Computed band gap, electron affinity and ionisation energy of films with (11-20) faces

The table lists the band gap, electron affinity and ionisation energy of 10 films with (11-20) faces. I calculated all values with MS2 in VASP. The crystal structures used here had been relaxed beforehand with PBEsol.

| crystal | crystal structure | film | band gap (eV) | electron affinity (eV) | ionisation energy (eV) |
|---|---|---|---|---|---|
| AlGaPN(11-20) | P3m1 | 3.5 Å | 2.6 | 3.128 | 5.7 |
| BaTiSe3(11-20) | P3m1 | 9.0 Å | 1.0 | 3.026 | 4.0 |
| AlGaInP3(11-20) | P3m1 | 7.9 Å | 1.6 | 4.112 | 5.7 |
| InAlSb2(11-20) | R3m | 11.2 Å | 0.7 | 4.192 | 4.9 |
| Al2GaP2N(11-20) | P3m1 | 7.3 Å | 1.8 | 4.102 | 5.9 |
| AlBN2(11-20) | P3m1 | 4.3 Å | 2.2 | 2.836 | 5.0 |
| GaInSb2(11-20) | R3m | 8.9 Å | 0.7 | 3.954 | 4.7 |
| AlIn4AsP4(11-20) | R3m | 6.2 Å | 0.7 | 4.706 | 5.4 |
| MgAlGaO4(11-20) | R3m | 7.9 Å | 2.8 | 3.141 | 5.9 |
| LaYO3(11-20) | P3m1 | 7.6 Å | 3.1 | 1.121 | 4.2 |

The mean band gap is 0.9 eV for the 4 crystals that contain indium and 2.2 eV for all other crystals in the table. Crystals with a larger band gap mostly have a smaller electron affinity. AlGaInP3(11-20) does not follow this: its band gap is larger than that of GaInSb2(11-20) (1.6 eV against 0.7 eV), yet its electron affinity is larger (4.112 eV against 3.954 eV).